# Crystals of space group I422: formation energy, density and volume per atom

The 15 crystals of space group I422 in this table are compared by formation energy, density and volume per atom. The calculations used PET-OMat-S and were run in UPET.

```
crystal	formation energy (eV/atom)	density (g/cm³)	volume per atom (Å³)
V2Se8I	-0.4361	4.7	27.35
Nb2Se8I	-0.5648	5.0	28.66
Ta2Se8I	-0.5466	6.0	28.41
Al4CuPt	-0.4320	6.4	15.75
InTl3S4	-0.1824	6.5	27.23
LuGa3Te4	-0.3896	7.0	26.38
ScNbSn4	-0.2004	7.1	24.04
In4NiCu	-0.0521	8.3	19.31
Co4BC	0.0759	8.4	8.54
In4CuPd	-0.1856	8.5	20.59
In4CuAu	-0.0772	9.1	21.82
Pd4BC	0.3812	10.3	12.02
HgPdPb4	-0.0769	11.5	27.39
HgPtPb4	-0.0413	12.4	27.34
AuRhPb4	-0.0549	12.7	24.68
```

With some exceptions, the crystals with higher formation energies are also those with higher densities. Compare Co4BC (formation energy 0.0759 eV/atom, density 8.4 g/cm³) with HgPdPb4 (formation energy −0.0769 eV/atom, density 11.5 g/cm³). The formation energy is higher for Co4BC, but the density is lower, contrary to the tendency. AuRhPb4 has the highest density in the table (12.7 g/cm³). The lowest density is found for V2Se8I (4.7 g/cm³).